We calculated the mean nearest-neighbour distance and density of 12 crystals that contain carbon with PET-MAD-S 1.6, using UPET, and collect the results in the table below.

```
crystal	structure	mean nearest-neighbour distance (Å)	density (g/cm³)
CaC2	C2/c	1.6930	2.159
Si4GeC	Cm	2.0856	3.265
Si5Sn2C3	Imm2	2.0899	4.200
GeSiC2	P3m1	1.9156	4.649
HfSi5C6	P3m1	1.9078	4.808
ZrC	P6_3/mmc	2.2503	5.496
Ti2V2WC5	R3m	2.1238	7.522
Zr2HfCN2	P3m1	2.2848	9.023
TiWC2	Pmm2	2.1774	10.075
TaNbCN	Cm	2.2298	11.126
NbWCN	Pmn2_1	2.1903	11.688
Ta2W3CN4	Cm	2.1908	15.560
```

The density ranges from 2.159 g/cm³ for CaC2 to 15.560 g/cm³ for Ta2W3CN4. In general, the mean nearest-neighbour distance increases with the density, so that a higher density mostly goes along with a larger mean nearest-neighbour distance. This trend is not without exceptions. TiWC2 has a higher density than ZrC (10.075 g/cm³ against 5.496 g/cm³), yet its mean nearest-neighbour distance is smaller (2.1774 Å against 2.2503 Å). A mean density of 11.849 g/cm³ is found for the 4 crystals that contain nitrogen, and one of 5.272 g/cm³ for all others.